The table below lists the net spin moment per atom and degree of spin polarisation near the Fermi level of 6 crystals of three elements, calculated with SCAN in VASP 6.6.1. All structures were first relaxed using PBEsol, and the present calculations were performed on these relaxed structures. The column for mean atomic mass is derived from the chemical formulae rather than from the calculations.

| crystal | structure | net moment per atom (μB) | degree of spin polarisation (%) | mean atomic mass (u) |
|---|---|---|---|---|
| Fe3Ni2Pt | Cmmm | 1.7 | 46.8 | 80.0 |
| MnCoSn | P6_3/mmc | 1.5 | 14.4 | 77.5 |
| KFe2Sb2 | I4/mmm | 0.9 | 12.2 | 78.9 |
| MnAlGe | P4/nmm | 0.7 | 25.8 | 51.5 |
| CrCoAs2 | Pmc2_1 | 0.5 | 35.0 | 65.2 |
| Al5Co4Au | Cm | 0.4 | 22.2 | 56.8 |

With a net spin moment per atom of 1.7 μB, Fe3Ni2Pt stands at the top of the set. Al5Co4Au stands at the bottom, with 0.4 μB. Crystals with a higher mean atomic mass tend to have a larger net spin moment per atom as well, although the trend is not without exceptions. KFe2Sb2 and MnCoSn go against this tendency. KFe2Sb2 has the higher mean atomic mass of the two (78.9 u against 77.5 u). Yet its net spin moment per atom is smaller: 0.9 μB against 1.5 μB. For Fe3Ni2Pt the mean atomic mass is 80.0 u, for KFe2Sb2 it is 78.9 u, practically the same. Their net spin moment per atom, however, is 1.7 μB and 0.9 μB respectively.